### Crystals with the Heusler structure that contain gold: formation energy, density and lattice parameter a

Let's look at 7 crystals with the Heusler structure that contain gold. We use SevenNet with SevenNet-l3i5 to calculate their formation energy, density and lattice parameter a, and the table sums them up. One column is not a calculated result: the mean atomic mass, which we read off the formula.

```
crystal  formation energy (eV/atom)  mean atomic mass (u)  density (g/cm³)  a (Å)
LiMg2Au                       −0.47                    63              5.9  6.588
MgScAu2                       −0.76                   116             10.2  6.714
LaInAu2                       −0.73                   162             11.3  7.253
Cu2AuSn                        0.00                   111             11.4  6.374
Ni2AuSn                       −0.11                   108             12.1  6.195
TbInAu2                       −0.72                   167             12.8  7.021
AuPt2Sn                       −0.25                   176             16.5  6.572
```

If we scan the lattice parameter a column, LaInAu2 comes out on top and Ni2AuSn ends up at the bottom. If we compare any two crystals, the one with the higher formation energy most often has the smaller lattice parameter a. Take LaInAu2 and MgScAu2. The formation energy of LaInAu2 is higher, −0.73 eV/atom against −0.76 eV/atom, but its lattice parameter a, 7.253 Å, is larger than that of MgScAu2, 6.714 Å. The 3 crystals that contain tin have a mean lattice parameter a of 6.380 Å, and the others have one of 6.894 Å.